## Band gap, density of states near the Fermi level, density and volume per atom of crystals of space group Pm that contain nitrogen

The band gap, density of states near the Fermi level, density and volume per atom of 10 crystals of space group Pm that contain nitrogen are collected here. Each value is the result of a calculation with PBEsol in VASP.

| crystal | band gap (eV) | DOS within 0.2 eV of the Fermi level (states/eV per atom) | density (g/cm³) | volume per atom (Å³) |
|---|---|---|---|---|
| ZrNb3C2N2 | 0.0 | 0.55 | 7.73 | 11.3 |
| HfTiRu2N2 | 0.0 | 0.54 | 10.42 | 12.1 |
| TaNb3C2N2 | 0.0 | 0.50 | 9.70 | 10.9 |
| Zr2HfTiN2 | 0.0 | 0.48 | 8.26 | 14.6 |
| Nb3WC2N2 | 0.0 | 0.37 | 9.97 | 10.7 |
| GaIn3SbN3 | 0.0 | 0.20 | 6.33 | 19.0 |
| Nb2WCN2 | 0.0 | 0.19 | 10.16 | 11.2 |
| AlIn3SbN3 | 0.0 | 0.16 | 6.47 | 17.2 |
| Ta2WCN2 | 0.0 | 0.15 | 14.50 | 11.2 |
| Ga2In2SbN3 | 0.0 | 0.13 | 6.74 | 16.4 |

Crystals with a larger volume per atom tend to have a lower density. Not every crystal fits. HfTiRu2N2 has the larger volume per atom (12.1 Å³, against 10.9 Å³ for TaNb3C2N2) but the higher density (10.42 g/cm³, against 9.70 g/cm³). HfTiRu2N2 has the larger volume per atom, yet it is the denser of the two. The reason is that its atoms are heavier on average: 76.1 u against 64.0 u for TaNb3C2N2.